### Crystals of two elements: computed volume per atom, density and transverse speed of sound

Calculations with MACE-MPA-0 in MACE were carried out for 12 crystals of two elements, and the resulting volume per atom, density and transverse speed of sound are collected in the table.

```
crystal   structure  volume per atom (Å³)  density (g/cm³)  transverse speed of sound (km/s)
KC         I4_1/acd                 26.20             1.62                               2.9
Ge7C             Cm                 20.24             5.34                               2.5
Ta3Nb         Fm-3m                 18.26            14.45                               1.4
Zr7Co6         R-3m                 16.51             7.67                               2.3
TaIr3    Cu3Au type                 15.12            20.81                               3.3
WO3       ReO3 type                 14.39             6.69                               4.1
Al3Co          R-3m                 14.17             4.10                               3.2
RhRu3         P-6m2                 13.91            12.12                               4.0
Cu5Pt         P-3m1                 12.87            11.03                               2.3
FeCu7         Fm-3m                 12.12             8.57                               2.3
FeCu       I4_1/amd                 11.93             8.31                               2.6
Co7Cu        P4/mmm                 11.04             8.95                               3.2
```

Within this table, volume per atom cannot be predicted from transverse speed of sound in any evident way. Of all entries, WO3 has the highest transverse speed of sound, at 4.1 km/s, while Ta3Nb has the lowest transverse speed of sound, at 1.4 km/s.